The values in the table below are the volume per atom and formation energy of 8 crystals of space group Imma, calculated with PW91 using SIESTA.

```
crystal    volume per atom (Å³)  formation energy (eV/atom)
Li2ZrTi                  20.041                       0.104
CuAgHg                   17.315                      -0.028
PdPbS2                   23.015                      -0.449
ZrTaC2                   12.088                      -0.886
LaVN2F2                  16.732                      -2.305
Y2BiSbO7                 14.350                      -2.375
Y2NbBiO7                 14.199                      -2.859
La2HfTiO7                13.809                      -3.525
```

The volume per atom follows the formation energy fairly well, in the sense that crystals whose formation energy is higher mostly have a larger volume per atom too. ZrTaC2 and Y2BiSbO7 go against the trend. With a formation energy of -0.886 eV/atom, ZrTaC2 lies above Y2BiSbO7 at -2.375 eV/atom, while its volume per atom is smaller, at 12.088 Å³ against 14.350 Å³.